For 15 films that contain germanium we calculated the electron affinity and ionisation energy with PBEsol in SIESTA 5.4.2, and the results are gathered in the table below.

```json
[
  {"crystal": "SiGeSn(001)", "crystal structure": "C2/m", "film": "5.3 Å, H-capped", "electron affinity (eV)": 3.647, "ionisation energy (eV)": 5.0},
  {"crystal": "Si3GeSn2(100)", "crystal structure": "Imm2", "film": "4.1 Å, H-capped", "electron affinity (eV)": 3.347, "ionisation energy (eV)": 4.8},
  {"crystal": "Si2GeSnC2(11-20)", "crystal structure": "P3m1", "film": "5.2 Å", "electron affinity (eV)": 4.405, "ionisation energy (eV)": 4.5},
  {"crystal": "Si5Ge(010)", "crystal structure": "Imm2", "film": "11.6 Å, H-capped", "electron affinity (eV)": 3.657, "ionisation energy (eV)": 4.5},
  {"crystal": "Ge3Sn(11-20)", "crystal structure": "R3m", "film": "4.2 Å, H-capped", "electron affinity (eV)": 3.099, "ionisation energy (eV)": 4.9},
  {"crystal": "GeO2(0001)", "crystal structure": "P3_121", "film": "17.1 Å", "electron affinity (eV)": 5.231, "ionisation energy (eV)": 8.2},
  {"crystal": "PtGeO3(010)", "crystal structure": "Cc", "film": "5.9 Å", "electron affinity (eV)": 5.503, "ionisation energy (eV)": 5.9},
  {"crystal": "Ge3SnTe4(010)", "crystal structure": "Cm", "film": "6.3 Å", "electron affinity (eV)": 4.275, "ionisation energy (eV)": 4.7},
  {"crystal": "SiGeSn2(11-20)", "crystal structure": "R3m", "film": "8.5 Å, H-capped", "electron affinity (eV)": 3.714, "ionisation energy (eV)": 4.5},
  {"crystal": "Ge2Sn(11-20)", "crystal structure": "P-3m1", "film": "6.3 Å, H-capped", "electron affinity (eV)": 3.506, "ionisation energy (eV)": 4.6},
  {"crystal": "Ge2SnTe2Se(010)", "crystal structure": "Cm", "film": "8.4 Å", "electron affinity (eV)": 4.171, "ionisation energy (eV)": 4.5},
  {"crystal": "Ge7C(11-20)", "crystal structure": "P3m1", "film": "3.8 Å", "electron affinity (eV)": 4.298, "ionisation energy (eV)": 4.7},
  {"crystal": "SiGeO4(100)", "crystal structure": "P-42_1m", "film": "8.6 Å", "electron affinity (eV)": 5.413, "ionisation energy (eV)": 8.3},
  {"crystal": "GeTe(001)", "crystal structure": "rock salt", "film": "4.3 Å", "electron affinity (eV)": 3.856, "ionisation energy (eV)": 4.4},
  {"crystal": "HfGeO4(001)", "crystal structure": "I4_1/a", "film": "10.5 Å", "electron affinity (eV)": 3.707, "ionisation energy (eV)": 7.4}
]
```

The electron affinity does not follow the ionisation energy in any recognisable pattern across this set. Splitting the table helps here: the 4 crystals that contain oxygen reach a mean ionisation energy of 7.5 eV, and the remaining ones 4.6 eV.